The table below lists the volume per atom and density of 11 crystals that contain molybdenum, as calculated with MACE-MPA-0 in MACE.

| crystal | structure | volume per atom (Å³) | density (g/cm³) |
|---|---|---|---|
| MoGe | WC type | 15.5 | 9.01 |
| Al5CuWMo | P4/mmm | 14.3 | 6.95 |
| CrMoC2 | R-3m | 9.3 | 7.64 |
| IrMoGe2 | P2_1 | 15.1 | 11.88 |
| AlWMo2 | Ama2 | 15.4 | 10.88 |
| WMo7 | P2/m | 15.7 | 11.31 |
| ZrHfMo2C4 | C2/m | 11.4 | 9.24 |
| IrMoTe2Se2 | P2/m | 22.1 | 8.77 |
| Mo2N | I4_1/amd | 12.3 | 9.27 |
| Co4Ni3Mo | P-4m2 | 11.4 | 9.28 |
| NbMoO5 | I4mm | 18.9 | 3.38 |

When the density is compared with the volume per atom across the table, no systematic trend emerges. The density follows from the mean atomic mass and the volume per atom: the former, in u, is divided by the latter, in Å³, and the result is multiplied by 1.6605 to give g/cm³. The volumes per atom range from 9.3 Å³ for CrMoC2 to 22.1 Å³ for IrMoTe2Se2.